### Table of band gap and volume per atom for crystals that contain nitrogen

Calculations with r2SCAN+D4, carried out in the unnamed code, yielded the band gap and volume per atom of the 8 crystals that contain nitrogen shown in the table. Unlike the other columns, the mean atomic mass is derived directly from the formula rather than calculated.

```
crystal  structure  band gap (eV)  mean atomic mass (u)  volume per atom (Å³)
Ca2AuN        Cmcm           0.00                 72.78                 19.45
In2PN       Pmn2_1           0.00                 68.66                 19.87
GaN       P6_3/mmc           1.97                 41.87                 11.07
Ca3N2         R-3c           1.24                 29.65                 17.95
Al2BN3      Cmc2_1           5.36                 17.80                  8.66
B2PN        Pmn2_1           0.53                 16.65                  8.58
AlB2N3       P-6m2           0.00                 15.10                 11.04
Li3N        P6/mmm           1.50                  8.71                 10.79
```

A higher mean atomic mass is in general accompanied by a larger volume per atom. An exception is formed by Al2BN3 and AlB2N3: Al2BN3 has the higher mean atomic mass (17.80 u against 15.10 u), yet its volume per atom is smaller (8.66 Å³ against 11.04 Å³).